**Crystals of space group P3m1: volumes per atom**

For 7 crystals of space group P3m1, the volumes per atom given here were computed at the r2SCAN level using VASP. The mean atomic mass is not a calculated result but follows directly from the chemical formula.

| crystal | mean atomic mass (u) | volume per atom (Å³) |
|---|---|---|
| InTlBi2 | 184.3 | 39.962 |
| ZnHgPbSe3 | 118.3 | 30.039 |
| MgSiSb2 | 74.0 | 30.813 |
| Ta2Nb3VN6 | 64.6 | 10.500 |
| MgCd2CuS4 | 55.1 | 22.622 |
| ZrTi3Nb2N6 | 42.1 | 10.354 |
| MgMnO2 | 27.8 | 12.636 |

The volumes per atom range from 10.354 Å³ for ZrTi3Nb2N6 to 39.962 Å³ for InTlBi2. Taken as a whole, the entries with a higher mean atomic mass also show a larger volume per atom in most cases. One departure concerns ZnHgPbSe3 and MgSiSb2. The mean atomic mass is 118.3 u for ZnHgPbSe3 and 74.0 u for MgSiSb2, while the volume per atom is 30.039 Å³ and 30.813 Å³ respectively, so the volume per atom of ZnHgPbSe3 is smaller despite the higher mean atomic mass.